### Table of elastic constant C12, elastic constant C44 and mean nearest-neighbour distance for crystals that contain lead

The table lists 6 crystals that contain lead with their elastic constant C12, elastic constant C44 and mean nearest-neighbour distance. We calculate all values with AM05 in VASP 6.6.1.

| crystal | structure | C12 (GPa) | C44 (GPa) | mean nearest-neighbour distance (Å) |
|---|---|---|---|---|
| PbS | rock salt | 16.07 | 20.6 | 2.96 |
| Mg2Pb | antifluorite | 24.95 | 22.0 | 2.98 |
| SrPbO3 | cubic perovskite | 49.50 | 45.4 | 2.31 |
| PbS | wurtzite | 57.37 | 14.1 | 2.87 |
| Sr2TiPbO6 | P4/mmm | 79.28 | 65.8 | 2.15 |
| LiPd2Pb | Heusler | 108.07 | 47.2 | 2.76 |

The mean nearest-neighbour distance ranges from 2.15 Å for Sr2TiPbO6 to 2.98 Å for Mg2Pb. Crystals with a higher elastic constant C44 mostly have a smaller mean nearest-neighbour distance. An exception is Mg2Pb against PbS (wurtzite): Mg2Pb has the higher elastic constant C44 of the two (22.0 GPa against 14.1 GPa), yet its mean nearest-neighbour distance of 2.98 Å is larger than that of PbS (wurtzite) (2.87 Å).